The table lists the electron affinity, minimum direct gap and ionisation energy of 13 films with (11-20) faces, calculated with SCAN in VASP. Before these calculations, the structures had been relaxed with PBE.

<table>
<tr><th>crystal</th><th>crystal structure</th><th>film</th><th>electron affinity (eV)</th><th>minimum direct gap (eV)</th><th>ionisation energy (eV)</th></tr>
<tr><td>Sc3AlN4(11-20)</td><td>R-3m</td><td>7.8 Å</td><td>2.9</td><td>0.6</td><td>3.50</td></tr>
<tr><td>BeSnAs2(11-20)</td><td>R3m</td><td>8.0 Å</td><td>4.6</td><td>0.6</td><td>5.11</td></tr>
<tr><td>Al2In3As4P(11-20)</td><td>R3m</td><td>6.3 Å</td><td>4.7</td><td>0.8</td><td>5.37</td></tr>
<tr><td>Al2InAs3(11-20)</td><td>P3m1</td><td>8.3 Å</td><td>4.0</td><td>1.7</td><td>5.45</td></tr>
<tr><td>Ge(11-20)</td><td>P6_3/mmc</td><td>8.1 Å, H-capped</td><td>3.3</td><td>1.7</td><td>4.83</td></tr>
<tr><td>Mg2ZnCdO4(11-20)</td><td>P3m1</td><td>6.7 Å</td><td>4.0</td><td>1.9</td><td>5.96</td></tr>
<tr><td>ScGaN2(11-20)</td><td>P3m1</td><td>10.2 Å</td><td>2.4</td><td>2.2</td><td>4.53</td></tr>
<tr><td>MgZnSeS(11-20)</td><td>P3m1</td><td>10.1 Å</td><td>3.4</td><td>2.9</td><td>6.28</td></tr>
<tr><td>AlN(11-20)</td><td>wurtzite</td><td>6.3 Å</td><td>2.9</td><td>3.2</td><td>6.09</td></tr>
<tr><td>LaLu2ScO6(11-20)</td><td>–</td><td>8 Å, Sc at the surface</td><td>2.0</td><td>3.3</td><td>5.19</td></tr>
<tr><td>Mg4TeSe3(11-20)</td><td>R3m</td><td>4.3 Å</td><td>3.0</td><td>3.5</td><td>6.41</td></tr>
<tr><td>BN(11-20)</td><td>wurtzite</td><td>12.8 Å</td><td>2.4</td><td>4.8</td><td>6.95</td></tr>
<tr><td>CsNaCl2(11-20)</td><td>R-3m</td><td>11.1 Å</td><td>1.1</td><td>4.9</td><td>5.91</td></tr>
</table>

There is a general trend in the table. When the electron affinity is larger, the minimum direct gap is in most cases smaller. An exception can be seen in Mg2ZnCdO4(11-20) and Sc3AlN4(11-20). With an electron affinity of 4.0 eV against 2.9 eV, Mg2ZnCdO4(11-20) has the larger electron affinity, and still its minimum direct gap is larger: 1.9 eV against 0.6 eV for Sc3AlN4(11-20). Among the crystals, 3 contain arsenic. Their mean electron affinity is 4.4 eV, while the other crystals have a mean of 2.7 eV.